Here we compare 13 films that contain gallium by their band gap and surface energy. Every value comes from a PBEsol calculation in GPAW.

| crystal | crystal structure | film | band gap (eV) | surface energy (J/m²) |
|---|---|---|---|---|
| V4GaS8(001) | F-43m | 9.5 Å | 0.000 | 0.47 |
| Al2Ga(100) | C2/m | 14.0 Å | 0.000 | 0.74 |
| Ga3Os(001) | P4_2/mnm | 13.5 Å | 0.000 | 2.13 |
| Ga5Sb4As(010) | Cm | 6.4 Å | 0.000 | 0.59 |
| MgSc2Ga2(100) | P4/mbm | 3.6 Å | 0.000 | 1.51 |
| Al2GaSb3(100) | Imm2 | 6.5 Å | 0.000 | 0.64 |
| GaPt(110) | P2_13 | 6.9 Å | 0.000 | 1.39 |
| BaGa4Sn(11-20) | P3m1 | 7.1 Å | 0.000 | 0.54 |
| GaCu2Bi(11-20) | P-6m2 | 8.1 Å | 0.000 | 0.82 |
| GaInTe5(100) | I-4 | 15.9 Å | 0.905 | 0.24 |
| GaAs(11-20) | wurtzite | 12.0 Å | 1.101 | 0.60 |
| GaInS3(10-10) | R32 | 7.4 Å | 1.433 | 0.17 |
| Ga2Se3(0001) | P6_122 | 6.4 Å | 1.739 | 0.04 |

Where the band gap is larger, the surface energy tends to be lower. With a band gap of 1.101 eV, GaAs(11-20) outranks V4GaS8(001) at 0.000 eV. Its surface energy, however, comes out higher: 0.60 J/m² for GaAs(11-20) against 0.47 J/m² for V4GaS8(001). Ga3Os(001) has the highest surface energy in the table, 2.13 J/m², while Ga2Se3(0001) has the lowest, 0.04 J/m².